### Calculated formation energy, density and minimum optical phonon frequency for crystals of space group P-43m

This page collects 7 crystals of space group P-43m together with their formation energy, density and minimum optical phonon frequency, which we calculated with PET-OMat-S using UPET.

| crystal | formation energy (eV/atom) | density (g/cm³) | min. optical phonon at Γ (cm⁻¹) |
|---|---|---|---|
| Y3BePS4 | -1.56 | 3.533 | 65 |
| GaIn3P4 | -0.27 | 4.475 | 64 |
| Ag3AuCl4 | -0.44 | 4.983 | -35 |
| Zn3Cu3P4 | 0.03 | 5.021 | 57 |
| In4PN3 | 0.08 | 6.007 | 91 |
| Ta3SiGe4 | 0.86 | 7.277 | -61 |
| Au4BrN | 0.49 | 10.439 | 24 |

The highest density in the table belongs to Au4BrN (10.439 g/cm³), and the lowest to Y3BePS4 (3.533 g/cm³). On the whole, the density follows the formation energy: where the formation energy is higher, the density tends to be higher too. GaIn3P4 and Ag3AuCl4 break the pattern: GaIn3P4 has the higher formation energy of the two (-0.27 eV/atom versus -0.44 eV/atom), and still its density (4.475 g/cm³) is lower than that of Ag3AuCl4 (4.983 g/cm³).

Any row of the table that contains a negative frequency marks an imaginary mode, and a structure with such a mode is not stable in the arrangement shown.